Table of oxygen vacancies in crystals that contain oxygen: defect formation energy, outward shift of the neighbours and maximum shift of a host atom

The table lists the defect formation energy, outward shift of the neighbours and maximum shift of a host atom of 8 oxygen vacancies in crystals that contain oxygen. All values were calculated with r2SCAN+rVV10 in the unnamed plane-wave code.

```
crystal     crystal structure                                     defect  defect formation energy (eV)  mean outward shift of neighbours (Å)  max. shift of a host atom (Å)
CaCl2O4                     –         O vacancy, sheet, cell of 27 atoms                           0.3                                  -0.6                          0.637
HgO                      Pnma                O vacancy, cell of 31 atoms                           0.5                                  -0.3                          0.405
MgO                 rock salt                O vacancy, cell of 53 atoms                           1.5                                   0.0                          0.011
Ti2SnPb3O9                 Cm  O vacancy (site 2 of 6), cell of 44 atoms                           3.7                                  -0.2                          0.497
ScZn3GaO6                 R3m  O vacancy (site 1 of 6), cell of 32 atoms                           4.6                                  -0.1                          0.134
Na2O             antifluorite                O vacancy, cell of 47 atoms                           5.4                                   0.1                          0.130
CaHf2PbO6                Imm2  O vacancy (site 1 of 3), cell of 39 atoms                           6.5                                   0.1                          0.323
Sc2AlGaO6                  R3  O vacancy (site 2 of 2), cell of 39 atoms                           6.7                                   0.0                          0.208
```

Of all entries, the defect formation energy of the O vacancy in Sc2AlGaO6 is highest (6.7 eV). That of the O vacancy in CaCl2O4 is lowest (0.3 eV). Crystals with a larger outward shift of the neighbours mostly have a higher defect formation energy as well. This is a tendency, not a strict rule. One exception is the O vacancy in Na2O compared with the O vacancy in Sc2AlGaO6: the O vacancy in Na2O has the larger outward shift of the neighbours of the two (0.1 Å against 0.0 Å), yet its defect formation energy is lower (5.4 eV against 6.7 eV).

The defects are neutral. Their energies are given for atoms exchanged with the pure elements.